Crystals of space group Imm2: Poisson's ratio, minimum optical phonon frequency and transverse speed of sound

We calculated the Poisson's ratio, minimum optical phonon frequency and transverse speed of sound of 11 crystals of space group Imm2 with PET-OMAD-S, using UPET 0.3.1, and collected the results in the table.

```
crystal,Poisson's ratio,min. optical phonon at Γ (cm⁻¹),transverse speed of sound (km/s)
GeSn2Pb2,0.33,19.0,1.44
SiGe5Pb4,0.34,12.5,1.53
MgCd4Te3Se2,0.36,28.1,1.59
ZnCdHgSe3,0.35,27.0,1.68
Al4GaIn2As7,0.28,41.8,2.63
Al3As2P,0.28,87.0,3.37
Nb6AsP5,0.28,118.3,3.63
Hf2NbCN2,0.25,127.0,3.65
Ta2NbV2C5,0.28,88.0,3.86
W5Si9Ge,0.19,122.2,4.03
Ti2SiC,0.23,266.6,5.08
```

Among these crystals, GeSn2Pb2 has the lowest transverse speed of sound (1.44 km/s) and Ti2SiC the highest (5.08 km/s). There is a clear tendency in the table. Crystals whose minimum optical phonon frequency is higher usually have a transverse speed of sound that is higher. Not every pair follows this. For GeSn2Pb2 and SiGe5Pb4 the minimum optical phonon frequency is 19.0 cm⁻¹ and 12.5 cm⁻¹, and the transverse speed of sound is 1.44 km/s and 1.53 km/s, so GeSn2Pb2 has the higher minimum optical phonon frequency but the lower transverse speed of sound. The 3 crystals that contain carbon have a mean transverse speed of sound of 4.20 km/s, the others one of 2.49 km/s. Some of these crystals exist only on paper, and calculations like these do not show which of them can be made.